# Point defects in crystals that contain oxygen: density of states near the Fermi level and change in volume per atom

The table covers 19 point defects in crystals that contain oxygen. For each one it lists the density of states near the Fermi level and change in volume per atom, as calculated in VASP with r2SCAN.

```
crystal     crystal structure                      defect  DOS within 0.4 eV of the Fermi level (states/eV per atom)  change in volume (%)
TaWO4                    Cmmm   N-doped, cell of 24 atoms                                                       0.42                  0.35
Ba2ZrTaO6              P4/mmm  Sr-doped, cell of 30 atoms                                                       0.19                 -0.69
La2BiO2                I4/mmm   S-doped, cell of 25 atoms                                                       0.18                  3.81
VO2                  P4_2/mnm                       25% W                                                       0.36                  6.30
Li3Ti4O8                 C2/m                      25% Hf                                                       0.26                  4.59
NbVO4                 P-42_1m                     12.5% H                                                       0.24                  1.77
CuO               zinc blende                       25% N                                                       0.75                 -1.57
TiRuO4                P-42_1m                     12.5% N                                                       0.49                  2.38
RuO2                   rutile                       25% N                                                       0.78                  0.36
Sr2TiTaO6              P4/mmm                      25% Bi                                                       0.35                  1.28
SrNb2PbO6               Fm-3m  Tl-doped, cell of 40 atoms                                                       0.29                 -0.14
Ba2CuO3                  Immm                     6.67% N                                                       0.17                  0.64
ZrTaPb2O6              P4/mmm                     8.33% N                                                       0.35                  0.72
TiFeO3                    R-3                      25% Mn                                                       0.30                 -1.57
Ba3ZnRu2O9              P-3m1  Rh-doped, cell of 30 atoms                                                       0.62                  0.19
SrRu2PbO6                Imm2                     16.7% N                                                       0.26                 -0.38
CdO                 rock salt   N-doped, cell of 32 atoms                                                       0.28                  0.07
ReO3                ReO3 type   W-doped, cell of 32 atoms                                                       0.24                  0.36
CaRuO3                 P6_322  In-doped, cell of 30 atoms                                                       0.54                 -1.82
```

The density of states near the Fermi level and the change in volume per atom of these crystals do not follow each other in any clear way. Of all the crystals listed, RuO2 with 25% N has the highest density of states near the Fermi level (0.78 states/eV per atom) and Ba2CuO3 with 6.67% N the lowest (0.17 states/eV per atom).